Here are 12 crystals of space group P31m with their band gaps. The values were calculated with r2SCAN, using the unnamed code. The crystal structures themselves had been relaxed beforehand with a different method, PBE. The mean atomic mass column did not need any calculation, since it comes straight from the chemical formula.

| crystal | mean atomic mass (u) | band gap (eV) |
|---|---|---|
| AlB5N6 | 14 | 5.733 |
| Al5InN6 | 28 | 3.433 |
| AlGa5N6 | 38 | 2.522 |
| Al5GaP6 | 33 | 2.027 |
| GaIn5P6 | 69 | 1.026 |
| Cd6TeSe2S3 | 88 | 0.964 |
| Ga5InAs3P3 | 65 | 0.789 |
| Zr5Mn5Si6 | 56 | 0.000 |
| PtPb2 | 203 | 0.000 |
| PtSn2 | 144 | 0.000 |
| Nb5Mn5Si6 | 57 | 0.000 |
| AlB2Sb3P6 | 50 | 0.000 |

If you separate out the 3 crystals that contain nitrogen, their mean band gap is 3.896 eV, compared with 0.534 eV for the rest. As a rough guide, the crystals whose mean atomic mass is higher are mostly the ones whose band gap is smaller. Compare GaIn5P6 with AlB2Sb3P6: the mean atomic mass is 69 u for GaIn5P6 and 50 u for AlB2Sb3P6, so GaIn5P6 has the higher mean atomic mass. Even so, its band gap of 1.026 eV is larger than the 0.000 eV of AlB2Sb3P6.